### Crystals that contain indium, calculated transverse speed of sound, formation energy and Young's modulus

Set: 6 crystals that contain indium. Quantities: transverse speed of sound, formation energy and Young's modulus. Source: revPBE calculations in SIESTA.

| crystal | structure | transverse speed of sound (km/s) | formation energy (eV/atom) | Young's modulus (GPa) |
|---|---|---|---|---|
| YIn2N3 | P-3m1 | 3.38 | −0.42 | 206 |
| In8CoCuPd2 | P422 | 1.64 | −0.14 | 60 |
| InAlN2 | P-4m2 | 3.69 | −0.57 | 184 |
| ScInO3 | cubic perovskite | 2.85 | −1.76 | 110 |
| InBN2 | P-4m2 | 4.13 | 0.04 | 265 |
| ScInN2 | P-4m2 | 2.97 | −0.81 | 117 |

The transverse speed of sound spans from 1.64 km/s for In8CoCuPd2 to 4.13 km/s for InBN2. In most cases, where the Young's modulus is higher, the transverse speed of sound is higher. Not all pairs follow the trend. YIn2N3 has a higher Young's modulus than InAlN2 (206 GPa vs. 184 GPa). Its transverse speed of sound is lower, though: 3.38 km/s vs. 3.69 km/s.